### Calculated formation energy, mean nearest-neighbour distance and density of crystals that contain copper

The formation energy, mean nearest-neighbour distance and density shown here for 11 crystals that contain copper are calculated values. VASP was used, with PBE as the method.

```
crystal       structure  formation energy (eV/atom)  mean nearest-neighbour distance (Å)  density (g/cm³)
CuSe           P4_2/mmc                     −0.1060                                2.434             5.46
InCuO2             P3m1                     −0.8673                                2.089             6.06
Cu3Au        Cu3Au type                     −0.0448                                2.674            11.90
Cu2AuPdSn2         Cmmm                     −0.1786                                2.692            10.30
TaAl7CuMo2           Cm                     −0.2311                                2.638             6.20
Al5Ni2Cu2Ir          Cm                     −0.4899                                2.456             6.81
Co3Cu3Sn2           R3m                      0.1274                                2.585             9.13
Ti4AlCuSe8        F-43m                     −0.9844                                2.427             5.02
Li2CuS2             I-4                     −0.7749                                2.353             2.79
InCu2Ag          P4/mmm                      0.0460                                2.765             9.11
AlCuAg2            Pmm2                     −0.0491                                2.740             8.11
```

Among the listed crystals, the formation energy is highest for Co3Cu3Sn2, at 0.1274 eV/atom, and lowest for Ti4AlCuSe8, at −0.9844 eV/atom. When the crystals are compared by formation energy, those with the higher values are mostly found to have a higher density too. This does not hold for every pair. CuSe has a higher formation energy than Al5Ni2Cu2Ir (−0.1060 eV/atom against −0.4899 eV/atom), but a lower density (5.46 g/cm³ against 6.81 g/cm³).